For this exercise we computed the net spin moment per atom and density of 9 crystals of three elements with r2SCAN, using the unnamed code, and collected the results in the following table.

```
crystal,structure,net moment per atom (μB),density (g/cm³)
VAlO3,cubic perovskite,0.40,4.5
DyAgO2,I4_1/amd,1.25,8.7
GdAl7Au3,R-3c,0.64,7.9
FeCu3S4,P-43m,0.38,4.1
Mg2VO3,Immm,0.00,4.3
Nb3VO8,Cmmm,0.33,5.5
MnInNi2,Heusler,1.22,8.7
V2AgSb3,P-4m2,0.38,8.0
Ti2CrN3,Immm,0.34,5.6
```

On the whole, the density rises along with the net spin moment per atom: where the net spin moment per atom is larger, the density is usually higher too. Contrary to this tendency, FeCu3S4 has a larger net spin moment per atom than Nb3VO8 (0.38 μB against 0.33 μB), while its density is lower (4.1 g/cm³ against 5.5 g/cm³). You will find one more exception when you look at VAlO3 and Ti2CrN3: the net spin moment per atom of VAlO3 is larger, 0.40 μB against 0.34 μB, while its density is still lower, 4.5 g/cm³ compared with 5.6 g/cm³.